### Crystals of space group Cm: transverse speed of sound, longitudinal speed of sound and Poisson's ratio

The table below lists the transverse speed of sound, longitudinal speed of sound and Poisson's ratio of 10 crystals of space group Cm, calculated with PET-OMat-S in UPET 0.3.1.

```
crystal	transverse speed of sound (km/s)	longitudinal speed of sound (km/s)	Poisson's ratio
Cu6SeS5	2.136	4.7	0.369
Ag4TeSe3S2	1.584	3.4	0.360
FeCo2NiB2	3.692	7.1	0.311
Ge2Sn2TeSe3	1.615	3.0	0.290
Si4Ge4SnPbC2	2.724	4.9	0.283
AlInTlAs3	2.164	3.9	0.274
TaNbP2	3.585	6.3	0.262
ZnIn2Te3Se	1.657	2.9	0.256
Y2Sc2InN5	4.308	7.3	0.234
Zr2Hf3C4N	4.067	6.7	0.206
```

Where the longitudinal speed of sound is higher, the transverse speed of sound is in most cases higher too. This does not hold for Ag4TeSe3S2 and ZnIn2Te3Se. The longitudinal speed of sound of Ag4TeSe3S2 is higher (3.4 km/s against 2.9 km/s), while its transverse speed of sound is lower (1.584 km/s against 1.657 km/s). Among these crystals, the highest longitudinal speed of sound belongs to Y2Sc2InN5, at 7.3 km/s, and the lowest to ZnIn2Te3Se, at 2.9 km/s.